For 20 crystals with the Heusler structure, the bulk modulus and density of states near the Fermi level were calculated with PBE using the unnamed code, and the results are collected in the table below.

| crystal | bulk modulus (GPa) | DOS within 0.2 eV of the Fermi level (states/eV per atom) |
|---|---|---|
| Zn2AgAu | 106.04 | 0.244 |
| Al2CoPt | 174.91 | 0.298 |
| MnCo2Si | 220.78 | 0.311 |
| TiMn2Mo | 229.88 | 0.359 |
| Al2NiRu | 181.53 | 0.413 |
| LiZn2Ru | 108.13 | 0.465 |
| MnRh2Sn | 171.90 | 0.481 |
| Al2CoRu | 190.77 | 0.516 |
| Al2CoCu | 148.41 | 0.535 |
| LiAl2Co | 109.27 | 0.557 |
| Al2CoNi | 161.84 | 0.563 |
| Li2TiAl | 58.59 | 0.596 |
| LiNi2Sn | 110.48 | 0.636 |
| MnNi2Sn | 140.93 | 0.655 |
| TiCo2Mo | 197.27 | 0.739 |
| VCo2Si | 220.56 | 0.848 |
| TiAlNi2 | 164.85 | 0.877 |
| TiAlRu2 | 209.90 | 0.903 |
| TiCr2Mo | 208.91 | 1.015 |
| Zn2RhRu | 175.75 | 1.321 |

There is no obvious connection between the bulk modulus and the density of states near the Fermi level of these crystals. The 4 crystals that contain lithium have a mean bulk modulus of 96.62 GPa, compared with 181.51 GPa for the rest.